The mean nearest-neighbour distance, density of states near the Fermi level, formation energy and Fermi velocity of crystals of space group I4/mmm

Each row of the table is one of 9 crystals of space group I4/mmm. The columns give the mean nearest-neighbour distance, density of states near the Fermi level, formation energy and Fermi velocity from LDA calculations. SIESTA 5.4.2 was used for all of them.

```
crystal  mean nearest-neighbour distance (Å)  DOS within 0.2 eV of the Fermi level (states/eV per atom)  formation energy (eV/atom)  mean Fermi velocity (×10⁵ m/s)
HfH2                                   2.015                                                      0.163                     -0.7737                             5.3
HfF2                                   2.259                                                      0.513                     -2.5528                             3.9
AlNi2                                  2.403                                                      0.604                     -0.4945                             3.9
V2Al                                   2.529                                                      0.885                     -0.1824                             2.9
V2Ga                                   2.534                                                      0.881                     -0.2295                             2.7
V2In                                   2.586                                                      0.694                      0.0149                             3.5
V2Sn                                   2.600                                                      0.643                     -0.0922                             3.4
InSe                                   2.668                                                      0.171                     -0.5133                             5.1
TiAl3                                  2.673                                                      0.421                     -0.4272                             4.7
```

- Crystals with a higher formation energy mostly have a higher density of states near the Fermi level as well. This is a tendency, not a strict rule.
- Compare V2In with V2Al. The formation energy of V2In is higher, 0.0149 eV/atom against -0.1824 eV/atom. But the density of states near the Fermi level of V2In is lower, 0.694 states/eV per atom against 0.885 states/eV per atom.
- The range of the formation energy runs from -2.5528 eV/atom for HfF2 to 0.0149 eV/atom for V2In.
- Split the table into two groups. The 4 crystals that contain vanadium average -0.1223 eV/atom in formation energy. The rest average -0.9523 eV/atom.
- The series V2Al -0.1824 eV/atom, V2Ga -0.2295 eV/atom, V2In 0.0149 eV/atom replaces one element by the next one down its group. The formation energy shows no steady trend along it.